8 crystals of space group Imm2 were calculated with PBE in GPAW. The table gives their net spin moment per atom and formation energy. Unlike the other columns, mean atomic mass follows directly from the formula.

| crystal | mean atomic mass (u) | net moment per atom (μB) | formation energy (eV/atom) |
|---|---|---|---|
| ZnCu3O4 | 40.00 | 0.122 | −0.603 |
| MnCrSe2 | 66.22 | 1.950 | −0.311 |
| CeZnCu | 89.68 | 0.217 | −0.230 |
| BaMnPbBi | 152.11 | 0.011 | −0.215 |
| FeCoPt | 103.29 | 1.633 | −0.083 |
| Co3Ir | 92.25 | 1.315 | 0.009 |
| CoIr3 | 158.90 | 0.679 | 0.028 |
| CoCuRu | 74.52 | 0.433 | 0.251 |

Sorting by net spin moment per atom gives no recognizable pattern in formation energy. MnCrSe2 has the largest net spin moment per atom in the table, 1.950 μB, and BaMnPbBi the smallest, 0.011 μB.